### Computed minimum direct gaps of crystals that contain oxygen

Here we turn to 14 crystals that contain oxygen. Their minimum direct gaps, as listed in the table, come from calculations with HSE06 performed in the unnamed plane-wave code. Geometries were taken from an earlier relaxation with PBE. Strictly speaking, the mean atomic mass is not an outcome of the calculations but a consequence of the composition given by the formula.

| crystal | structure | mean atomic mass (u) | minimum direct gap (eV) |
|---|---|---|---|
| TaPb2BiO6 | Amm2 | 90.03 | 2.8 |
| HfTiPb2O6 | P4/mmm | 73.68 | 3.6 |
| Ba3SrO4 | Pm-3m | 70.45 | 3.5 |
| TaAgO3 | Cmcm | 67.36 | 3.5 |
| ZrTi2Pb3O9 | P4mm | 63.50 | 3.9 |
| Hf3GeO8 | P2/m | 61.34 | 4.1 |
| SrCaHf2O6 | I-42m | 58.07 | 5.8 |
| YTaO4 | P-4m2 | 55.64 | 4.3 |
| SrY4PbO8 | Amm2 | 55.60 | 4.3 |
| InCuO2 | Pna2_1 | 52.59 | 1.6 |
| MnSnO3 | R-3 | 44.33 | 2.2 |
| Sc2Zn2CdO6 | R3m | 39.01 | 2.7 |
| MgZnO2 | Cm | 30.42 | 3.6 |
| ScAlSi2O7 | C2 | 21.83 | 6.6 |

At the upper end of the minimum direct gap values stands ScAlSi2O7 with 6.6 eV. The lower end is held by InCuO2, with 1.6 eV. No clear relation between minimum direct gap and mean atomic mass emerges from this table.